Lithium interstitials: maximum gap near the Fermi level and maximum shift of a host atom

This data set contains 8 lithium interstitials. For each, VASP with r2SCAN+D3(BJ) provides the calculated maximum gap near the Fermi level and maximum shift of a host atom.

```
crystal	crystal structure	defect	max. gap near the Fermi level (eV)	max. shift of a host atom (Å)
CdH2O2	P-3m1	Li interstitial, cell of 31 atoms	2.17	0.760
Ga2TeSe	P-6m2	Li interstitial, cell of 33 atoms	0.68	0.091
InSe	P6_3/mmc	Li interstitial, cell of 33 atoms	0.85	0.076
ZrSnSe4	P-3m1	Li interstitial, cell of 25 atoms	0.60	0.153
GaInS2	P-6m2	Li interstitial, cell of 33 atoms	1.54	0.087
SnS2	CdI2 type	Li interstitial, cell of 28 atoms	1.81	0.225
Al2CdSnO6	P-3m1	Li interstitial, cell of 31 atoms	0.64	2.200
PtSn3Se8	P2/m	Li interstitial, cell of 25 atoms	0.61	0.165
```

We see no clear link between the maximum shift of a host atom and the maximum gap near the Fermi level across this table. The Li interstitial in Al2CdSnO6 has the largest maximum shift of a host atom in the table, at 2.200 Å, and the Li interstitial in InSe has the smallest, at 0.076 Å.